Below are 10 films with (110) faces that contain germanium. For each one, the table shows the electron affinity, band gap and ionisation energy that come out of our PBEsol calculations in Quantum ESPRESSO.

| crystal | crystal structure | film | electron affinity (eV) | band gap (eV) | ionisation energy (eV) |
|---|---|---|---|---|---|
| SiGe(110) | zinc blende | 17.7 Å, H-capped | 3.66 | 0.734 | 4.405 |
| SrGeF6(110) | Fm-3m | 11.9 Å | 3.36 | 4.832 | 8.193 |
| GeS2(110) | I-42d | 7.9 Å | 4.68 | 1.927 | 6.607 |
| Ge(110) | diamond | 4.0 Å, H-capped | 3.13 | 1.764 | 4.890 |
| GePbSe2(110) | – | 9 Å, Ge at the surface | 4.63 | 0.578 | 5.203 |
| HfPtGe(110) | half-Heusler | 4.3 Å | 3.97 | 0.212 | 4.181 |
| Li2GeO3(110) | Cmc2_1 | 9.5 Å | 2.49 | 3.513 | 6.008 |
| ZrGeTe4(110) | Cmc2_1 | 7.7 Å | 4.22 | 0.570 | 4.789 |
| GeO2(110) | C222_1 | 4.4 Å | 4.82 | 3.459 | 8.277 |
| CaGeN2(110) | I-42d | 5.7 Å | 2.63 | 1.766 | 4.400 |

The table shows a clear tendency. Crystals whose ionisation energy is higher mostly have a band gap that is larger too. One exception shows up with GePbSe2(110) and CaGeN2(110): GePbSe2(110) has the higher ionisation energy (5.203 eV against 4.400 eV), and still its band gap is smaller, 0.578 eV against 1.766 eV. Of all these crystals, HfPtGe(110) shows the lowest ionisation energy at 4.181 eV, while GeO2(110) reaches 8.277 eV, the highest ionisation energy here.